## Change in volume per atom, distance to the site's neighbours and substitution energy in a set of cadmium-doped crystals that contain nitrogen

Using r2SCAN in the unnamed code, the change in volume per atom, distance to the site's neighbours and substitution energy were calculated for 10 cadmium-doped crystals that contain nitrogen, and these values make up the table below.

```
crystal   crystal structure                      defect  change in volume (%)  mean distance to neighbours (Å)  substitution energy (eV)
AlGa5N6                P3m1  Cd-doped, cell of 48 atoms                   1.5                             2.15                      4.11
WN                  WC type  Cd-doped, cell of 36 atoms                   2.0                             2.34                      0.40
Si3N4                  P31c  Cd-doped, cell of 28 atoms                   5.4                             2.09                      8.56
Zn2GaNO2             Cmc2_1  Cd-doped, cell of 36 atoms                   2.1                             2.16                      3.94
Zn3N2                  Ia-3  Cd-doped, cell of 40 atoms                   1.7                             2.28                      1.11
Sc2GaN3              Cmc2_1  Cd-doped, cell of 36 atoms                   1.2                             2.33                      6.01
Sc4In3N7               C2/m  Cd-doped, cell of 28 atoms                   0.4                             2.39                      1.88
GaAlN2                   Cm  Cd-doped, cell of 36 atoms                   2.6                             2.17                      6.09
ZrTiInN               P-6m2  Cd-doped, cell of 32 atoms                   0.0                             3.09                      0.31
GaAl3N4                  Pm  Cd-doped, cell of 32 atoms                   2.9                             2.18                      6.14
```

In most cases, the crystals with a higher substitution energy are the ones whose distance to the site's neighbours is smaller, so the two properties tend to change in opposite directions. Not all crystals fit this pattern, as the case of Cd-doped GaAl3N4 and Cd-doped AlGa5N6 shows: the substitution energy of Cd-doped GaAl3N4 is higher (6.14 eV against 4.11 eV), while its distance to the site's neighbours is larger (2.18 Å against 2.15 Å). A mean substitution energy of 5.26 eV is found for the 5 crystals that contain gallium, against 2.45 eV for all the others.

The defect energies refer to neutral defects, where atoms are exchanged with the pure elements.